Crystals that contain arsenic, calculated effective electron mass and elastic constant C44

Listed here are 7 crystals that contain arsenic and their effective electron mass and elastic constant C44, each value calculated by VASP with PBEsol.

```
crystal,electron mass (mₑ),C44 (GPa)
AlGa2As3 (I-4m2),0.1,53
Al3GaSb2As2 (P-4m2),0.1,43
Al3InSb2As2 (P-4m2),0.1,39
K4ZnAsP (R3m),0.3,5
InAsO3 (R3m),0.4,16
YAsO4 (I4_1/a),0.5,67
CaMg2SbAs (P-3m1),0.5,35
```

YAsO4 has the highest elastic constant C44 at 67 GPa. K4ZnAsP has the lowest elastic constant C44 at 5 GPa. No clear relation between elastic constant C44 and effective electron mass shows in this table.